Results for crystals of space group Cmcm that contain silicon: volume per atom and minimum optical phonon frequency

In this round I calculated volume per atom and minimum optical phonon frequency for 12 crystals of space group Cmcm that contain silicon using the unnamed plane-wave code with PBEsol, and I list the values here.

```
crystal   volume per atom (Å³)  min. optical phonon at Γ (cm⁻¹)
Si                        21.6                            54.76
BaSi                      30.0                            74.09
YbSi                      21.0                            92.88
ThFe2SiC                  13.7                           103.88
LuSi                      19.4                           109.98
LaSi                      24.7                           110.16
NbSi2                     14.8                           111.70
CaSi                      23.0                           150.92
MoSi2                     13.5                           151.07
VSi2                      12.7                           153.95
TiSi2                     13.9                           196.69
MgSiO3                     8.2                           207.49
```

Broadly, a crystal with a larger volume per atom has a lower minimum optical phonon frequency in these results. The trend fails for CaSi and ThFe2SiC. CaSi leads in volume per atom, 23.0 Å³ to 13.7 Å³, and yet its minimum optical phonon frequency of 150.92 cm⁻¹ is higher than the 103.88 cm⁻¹ of ThFe2SiC.

Another exception comes from LaSi and YbSi. Although LaSi has the larger volume per atom of the two (24.7 Å³ versus 21.0 Å³), its minimum optical phonon frequency (110.16 cm⁻¹) is higher than that of YbSi (92.88 cm⁻¹). The volume per atom of ThFe2SiC, 13.7 Å³, is close to that of TiSi2, 13.9 Å³. The minimum optical phonon frequency is not, since I get 103.88 cm⁻¹ and 196.69 cm⁻¹. I find the largest volume per atom for BaSi, at 30.0 Å³, and the smallest volume per atom for MgSiO3, at 8.2 Å³.